Point defects in crystals that contain cadmium compared by change in volume per atom and distance to the site's neighbours

With PBE in Quantum ESPRESSO, we calculate the change in volume per atom and distance to the site's neighbours of 14 point defects in crystals that contain cadmium and list them below.

```
crystal      crystal structure                                                              defect  change in volume (%)  mean distance to neighbours (Å)
Mg2ZnCdO4                 P4mm                                          Sb-doped, cell of 32 atoms                  4.20                           2.3327
CdBiS2Br                  C2/m                                          Sb-doped, cell of 30 atoms                  3.04                           2.9354
Cd5HgSe4S2                P3m1                                                              20% In                  2.98                           2.7150
CdS                   wurtzite                                          Br-doped, cell of 36 atoms                  2.43                           2.9127
CdSnS3                     R-3                                          Tl-doped, cell of 30 atoms                  2.13                           2.7503
Cd2SeS                   P-4m2                                          Br-doped, cell of 32 atoms                  2.05                           2.9349
HgCdSe2                   P3m1                                          Sb-doped, cell of 36 atoms                  0.99                           2.7810
Zn3Cd2O5                   R3m                                          Mg-doped, cell of 30 atoms                 -0.07                           2.0205
Zn2CdO3                   P3m1                                                             16.7% N                 -0.56                           2.0125
ZnCdHgS3                  P3m1  Cu-doped, +2% biaxial strain in the (0001) plane, cell of 24 atoms                 -0.67                           2.4087
CdHg6Te5Se2                R3m                                                              20% Sb                 -0.91                           2.8382
Cd2TeSe                   P3m1                                          As-doped, cell of 36 atoms                 -1.40                           2.6216
Cd3Hg2Te5                I-4m2                                                              20% As                 -4.70                           2.6729
Ca2CdGe                   Fmmm                                                              25% Hf                 -5.36                           3.4401
```

We find the largest distance to the site's neighbours for Ca2CdGe with 25% Hf, at 3.4401 Å, and the smallest distance to the site's neighbours for Zn2CdO3 with 16.7% N, at 2.0125 Å. Knowing the distance to the site's neighbours of a crystal in this table tells us little about its change in volume per atom. A similar distance to the site's neighbours does not guarantee a similar change in volume per atom: Cd5HgSe4S2 with 20% In and Cd3Hg2Te5 with 20% As give 2.7150 Å and 2.6729 Å, but 2.98 % and -4.70 %.